Below are the Fermi velocities of 9 crystals that contain rhodium. They were calculated, not measured. The method was rSCAN, and the program was VASP 6.6.1. The calculations used structures relaxed earlier with PBEsol. Unlike the other columns, the mean atomic mass is fixed by the formula.

```
crystal   structure  mean Fermi velocity (×10⁵ m/s)  mean atomic mass (u)
FePd2Rh     Heusler                           2.549                 92.90
LiPtRhBi      F-43m                           3.026                128.48
TiRh         P4/nmm                           3.078                 75.39
CoRh           P3m1                           3.213                 80.92
Co2RhRu        P3m1                           3.633                 80.46
CoRh           R-3m                           4.157                 80.92
MnNiRhSn      F-43m                           4.335                 83.81
CoRh        WC type                           4.572                 80.92
RhAs      NiAs type                           6.183                 88.92
```

A crystal's Fermi velocity gives no clear hint of its mean atomic mass in this set. The Fermi velocity ranges from 2.549 ×10⁵ m/s for FePd2Rh to 6.183 ×10⁵ m/s for RhAs. LiPtRhBi and TiRh have nearly the same Fermi velocity, 3.026 ×10⁵ m/s and 3.078 ×10⁵ m/s. Their mean atomic masses differ clearly, 128.48 u against 75.39 u.